### Degree of spin polarisation near the Fermi level and volume per atom of crystals that contain cadmium

For 6 crystals that contain cadmium we have calculated the degree of spin polarisation near the Fermi level and volume per atom with PBE, using VASP 6.6.1, and the results are collected in the following table. Unlike the other columns, the mean atomic mass is not calculated but simply read off from the formula.

| crystal | structure | mean atomic mass (u) | degree of spin polarisation (%) | volume per atom (Å³) |
|---|---|---|---|---|
| MnCdTeSe | P3m1 | 93 | 1.1 | 24.40 |
| Cd3CoAgRu3 | P4mm | 101 | 3.6 | 16.70 |
| MnCdO2 | R3m | 50 | 66.3 | 15.12 |
| ZnCdCu2O4 | Pm | 46 | 21.6 | 13.11 |
| CdCu2O3 | I-4m2 | 48 | 42.0 | 12.76 |
| V2CdGeO6 | R3 | 38 | 99.9 | 12.23 |

In most cases, a crystal with a higher degree of spin polarisation near the Fermi level has a smaller volume per atom, though this should be read as a tendency rather than a strict rule. Looking closely, MnCdO2 and ZnCdCu2O4 do not fit the pattern. The degree of spin polarisation near the Fermi level is 66.3 % for MnCdO2 and 21.6 % for ZnCdCu2O4, while the volume per atom is 15.12 Å³ for MnCdO2 and 13.11 Å³ for ZnCdCu2O4, so the volume per atom of MnCdO2 is larger. In the table, V2CdGeO6 has the highest degree of spin polarisation near the Fermi level and MnCdTeSe the lowest, with values of 99.9 % and 1.1 % respectively.